## Results for films that contain germanium, surface energy and mean nearest-neighbour distance

All 12 films that contain germanium in the table were run with SevenNet-l3i5 in SevenNet 0.13.0, and the columns give surface energy and mean nearest-neighbour distance.

```
crystal         crystal structure    film  surface energy (J/m²)  mean nearest-neighbour distance (Å)
Pt2SiGe(100)                 Pmma   7.3 Å                    0.7                                 2.49
ZrSiGe2O8(010)               Cmmm   9.6 Å                    0.8                                 1.84
SnGeSiC(11-20)               P3m1   5.6 Å                    0.9                                 2.05
NiRuGe2(001)                 P2_1   4.7 Å                    0.9                                 2.47
NiRuSiGe(001)                P2_1   4.8 Å                    1.2                                 2.34
TaGe2(0001)                P6_222  13.5 Å                    1.3                                 2.69
LiGeBO4(100)                  I-4   6.8 Å                    1.3                                 1.59
Hf3Co2Ge3(001)               Cmcm   6.6 Å                    1.4                                 2.49
TiPtGe(110)          half-Heusler  10.6 Å                    1.4                                 2.55
Ge2N2O(010)                Cmc2_1   8.8 Å                    1.6                                 1.78
SiGeSnN4(010)              P2_1/m   7.8 Å                    1.6                                 1.79
WSiGe(100)                   I4mm   8.1 Å                    2.3                                 2.54
```

Of all entries, WSiGe(100) shows the highest surface energy, 2.3 J/m², and Pt2SiGe(100) the lowest, 0.7 J/m². There's no obvious connection between mean nearest-neighbour distance and surface energy in these numbers. Take TiPtGe(110) and WSiGe(100): almost equal in mean nearest-neighbour distance, at 2.55 Å and 2.54 Å, but clearly apart in surface energy, at 1.4 J/m² and 2.3 J/m².